For each of 7 films that contain aluminium, the table gives the ionisation energy and minimum direct gap as calculated with HSE06@PBE in GPAW. The geometries were taken from a prior relaxation with PBE.

| crystal | crystal structure | film | ionisation energy (eV) | minimum direct gap (eV) |
|---|---|---|---|---|
| Al2O3(0001) | R-3c | 6.6 Å | 8.2 | 6.586 |
| TaAlO4(110) | C2/m | 3.6 Å | 8.6 | 5.997 |
| AlN(11-20) | wurtzite | 4.7 Å | 6.2 | 3.237 |
| AlInAsP(11-20) | P3m1 | 4.1 Å | 6.1 | 2.759 |
| Al3AsP2(100) | I-4m2 | 7.9 Å | 6.0 | 2.443 |
| AlAs(110) | zinc blende | 12.2 Å | 5.7 | 2.276 |
| Al3B3SbN5(11-20) | – | 9 Å, Sb at the surface | 5.4 | 2.036 |

TaAlO4(110) has the highest ionisation energy in the table, 8.6 eV. The lowest is that of Al3B3SbN5(11-20), 5.4 eV. Crystals with a higher ionisation energy tend to have a larger minimum direct gap. An exception is TaAlO4(110): its ionisation energy is higher than that of Al2O3(0001) (8.6 eV against 8.2 eV), yet its minimum direct gap is smaller (5.997 eV against 6.586 eV).